## Table: mean nearest-neighbour distance and surface energy for films that contain nickel

This table lists the mean nearest-neighbour distance and surface energy of 7 films that contain nickel. All values were calculated with PET-OMat-S in UPET 0.3.1.

| crystal | crystal structure | film | mean nearest-neighbour distance (Å) | surface energy (J/m²) |
|---|---|---|---|---|
| CoNiB(010) | Ima2 | 4.9 Å | 1.9715 | 2.814 |
| Hf2Ni3Si4(110) | Cmce | 9.6 Å | 2.3820 | 1.852 |
| Al2CoNi(001) | P2_1 | 9.1 Å | 2.3827 | 2.457 |
| FeCoNi(11-20) | P3m1 | 6.2 Å | 2.3901 | 2.381 |
| Al5Fe2Ni3(010) | C2/m | 7.9 Å | 2.4519 | 1.851 |
| AlNi(110) | CsCl type | 16.4 Å | 2.4751 | 1.567 |
| Li4NiPdAs4(100) | C2/m | 12.6 Å | 2.5464 | 0.250 |

The mean nearest-neighbour distance and the surface energy tend to move in opposite directions in this table. A crystal with a larger mean nearest-neighbour distance will most often have a lower surface energy. A few may break the pattern. The trend does not hold for every pair. Compare Al2CoNi(001) with Hf2Ni3Si4(110). The mean nearest-neighbour distance of Al2CoNi(001) is 2.3827 Å, that of Hf2Ni3Si4(110) is 2.3820 Å. But the surface energy of Al2CoNi(001) is higher, at 2.457 J/m² against 1.852 J/m². In this set, Li4NiPdAs4(100) has the largest mean nearest-neighbour distance: 2.5464 Å. CoNiB(010) lies at the other end, with 1.9715 Å.